The table holds calculated band gaps. It covers 15 crystals of space group P3m1. The calculations used HSE06@PBE in GPAW. A relaxation with rVV10 preceded these calculations. Unlike the other columns, the mean atomic mass follows from the formula.

| crystal | band gap (eV) | mean atomic mass (u) |
|---|---|---|
| Pb3I5Br | 2.755 | 148.4 |
| HgPbSe2 | 0.909 | 141.4 |
| Sn3I5Br | 2.191 | 118.9 |
| WMoTe3S | 0.851 | 115.8 |
| WMoTe2Se2 | 0.997 | 115.5 |
| Mo2Te3Se | 1.008 | 108.9 |
| ZnPbSe2 | 1.073 | 107.6 |
| Ge3I5Br | 2.357 | 103.6 |
| MgPbSe2 | 1.573 | 97.4 |
| W2SeS3 | 1.404 | 90.5 |
| Mo2TeS3 | 0.723 | 69.3 |
| Ga4TeSeS2 | 0.946 | 68.7 |
| ZrSeS | 1.505 | 67.4 |
| Mo2SeS3 | 1.226 | 61.2 |
| HfCdGe2O5 | 1.492 | 57.4 |

Pb3I5Br has the largest band gap in the table, 2.755 eV. Mo2TeS3 has the smallest band gap, 0.723 eV. Sorting by mean atomic mass gives no clear order in the band gap.

Crystals that contain bromine: 3 entries, mean band gap 2.434 eV. All others: mean band gap 1.142 eV. Series: Ge3I5Br 2.357 eV, Sn3I5Br 2.191 eV, Pb3I5Br 2.755 eV. One element is replaced by the next one down its group. The band gap shows no steady trend.